We report calculated surface energy and mean nearest-neighbour distance for 13 films that contain silicon. Calculations used SevenNet-0+D3(BJ) in SevenNet 0.13.0.

| crystal | crystal structure | film | surface energy (J/m²) | mean nearest-neighbour distance (Å) |
|---|---|---|---|---|
| SiCO4(110) | C222_1 | 4.4 Å | 0.619 | 1.44 |
| Si2CN4(010) | P2_1/m | 4.1 Å | 2.034 | 1.52 |
| SiO2(001) | C2/c | 13.7 Å | 2.216 | 1.60 |
| SiC(11-20) | R3m | 4.6 Å | 2.311 | 1.70 |
| Sc2Si2O7(110) | C2/m | 5.1 Å | 1.222 | 1.71 |
| HfSiO4(110) | I4_1/amd | 4.7 Å | 1.546 | 1.73 |
| LaTaSi2O8(100) | I-4m2 | 10.3 Å | 0.661 | 1.73 |
| Y2Si2O7(110) | C2/m | 5.4 Å | 1.302 | 1.74 |
| TiSiO4(001) | P2/c | 4.5 Å | 1.387 | 1.74 |
| MgSiN2(11-20) | P3m1 | 4.7 Å | 1.601 | 1.77 |
| ZnSiN2(11-20) | R-3m | 4.2 Å | 2.632 | 1.89 |
| CoSi(001) | P2_13 | 4.4 Å | 2.231 | 2.29 |
| Mg6SiGe2(100) | Immm | 4.5 Å | 0.973 | 2.70 |

- Among the listed crystals, surface energy is highest for ZnSiN2(11-20) (2.632 J/m²) and lowest for SiCO4(110) (0.619 J/m²).
- The data give no consistent trend linking mean nearest-neighbour distance to surface energy.
- Mean surface energy: 1.279 J/m² for the 7 crystals that contain oxygen, 1.964 J/m² for the rest.
- For SiO2(001) and CoSi(001), surface energy agrees closely (2.216 J/m² against 2.231 J/m²), but mean nearest-neighbour distance does not (1.60 Å against 2.29 Å).